# Computed change in volume per atom and density of states near the Fermi level of point defects in crystals that contain hafnium

The table lists the change in volume per atom and density of states near the Fermi level of 9 point defects in crystals that contain hafnium, calculated with r2SCAN in GPAW.

```
crystal     crystal structure    defect  change in volume (%)  DOS within 0.4 eV of the Fermi level (states/eV per atom)
HfZn2             cubic Laves    25% Cu                -2.225                                                       0.94
ZrHfCo4Si4             P4/mmm    25% Ge                 1.977                                                       0.51
ZrHfTiN3                 P3m1   16.7% F                14.069                                                       0.45
Hf8C5                    R-3m  12.5% Zr                 0.558                                                       0.39
Hf2InC               P6_3/mmc     25% B                 1.742                                                       0.31
ZrHfN2                   Pmma    25% Pb                 5.501                                                       0.29
HfTiN2                  P-3m1     25% C                 2.445                                                       0.28
HfC                 rock salt     25% W                -5.489                                                       0.27
Ba2HfRuO6              P4/mmm   8.33% F                 1.282                                                       0.19
```

Sorting by the change in volume per atom leaves the density of states near the Fermi level without any clear pattern. HfZn2 with 25% Cu has the highest density of states near the Fermi level in the table, 0.94 states/eV per atom, and Ba2HfRuO6 with 8.33% F the lowest, 0.19 states/eV per atom.